**Table of minimum direct gaps for crystals that contain boron**

The table lists the minimum direct gaps of 13 crystals that contain boron, calculated with PBE in GPAW 26.7.0. The crystal structures were relaxed beforehand with PBEsol. The mean atomic mass follows directly from each formula and is not a calculated quantity. These calculations leave open whether every crystal listed can be made. Some are known only on paper.

| crystal | structure | mean atomic mass (u) | minimum direct gap (eV) |
|---|---|---|---|
| BPO4 | I-4 | 17.63 | 7.7 |
| RbBe2BO3F2 | R32 | 22.26 | 6.2 |
| LiGeBO4 | I-4 | 22.05 | 5.1 |
| AlGa3B2N6 | Cm | 28.48 | 2.9 |
| GaBSO2 | Ima2 | 28.92 | 2.3 |
| B2PN | R3m | 16.65 | 1.4 |
| Ba2Zr6BCl17 | I4/m | 55.21 | 1.2 |
| AlB3P4 | P-4m2 | 22.91 | 0.6 |
| Y2AlBN4 | Pm | 33.95 | 0.6 |
| Ga5BAs6 | Pmm2 | 67.41 | 0.6 |
| AlBAs2 | R3m | 46.91 | 0.6 |
| Y2ScBN4 | P2/m | 36.20 | 0.3 |
| GaInBP3 | P3m1 | 48.05 | 0.2 |

No crystal in the table exceeds the minimum direct gap of BPO4, which is 7.7 eV. None falls below that of GaInBP3, which is 0.2 eV. A higher mean atomic mass generally goes with a smaller minimum direct gap.

RbBe2BO3F2 and B2PN depart from this. RbBe2BO3F2 has the higher mean atomic mass (22.26 u against 16.65 u), yet its minimum direct gap is larger (6.2 eV against 1.4 eV). Likewise, the mean atomic mass of Ba2Zr6BCl17 is higher than that of Y2ScBN4 (55.21 u against 36.20 u), but its minimum direct gap, at 1.2 eV, is larger than that of Y2ScBN4 (0.3 eV).